**A data brief on crystals of space group Pmm2: density and volume per atom**

This brief collects calculated values of density and volume per atom for 9 crystals of space group Pmm2. All calculations were done with LDA in VASP.

| crystal | density (g/cm³) | volume per atom (Å³) |
|---|---|---|
| Mg3ZnPt3Sn | 10.8 | 16.169 |
| TaNb3Bi2As2 | 10.9 | 19.627 |
| In4As3N | 6.1 | 23.742 |
| Co2CuAg | 10.1 | 11.899 |
| WMo3N2 | 11.9 | 11.653 |
| MgAg4Pt4Pb3 | 13.8 | 18.632 |
| AlInSbAs | 5.0 | 27.848 |
| CsCdI2Br | 5.4 | 35.573 |
| AlGaIn2As2P2 | 4.8 | 23.445 |

In most cases, a crystal whose density is higher has a smaller volume per atom. One exception is TaNb3Bi2As2. Its density of 10.9 g/cm³ is higher than the 10.1 g/cm³ of Co2CuAg, but its volume per atom, 19.627 Å³, is larger than that of Co2CuAg, 11.899 Å³. TaNb3Bi2As2 is the denser of the two even though its volume per atom is larger. The reason is that its atoms are heavier on average, at 128 u against 72 u for Co2CuAg, and density is mean atomic mass over volume per atom. The volume per atom ranges from 11.653 Å³ for WMo3N2 to 35.573 Å³ for CsCdI2Br.

The densities here are likely slightly too high, since LDA usually gives volumes slightly smaller than measured.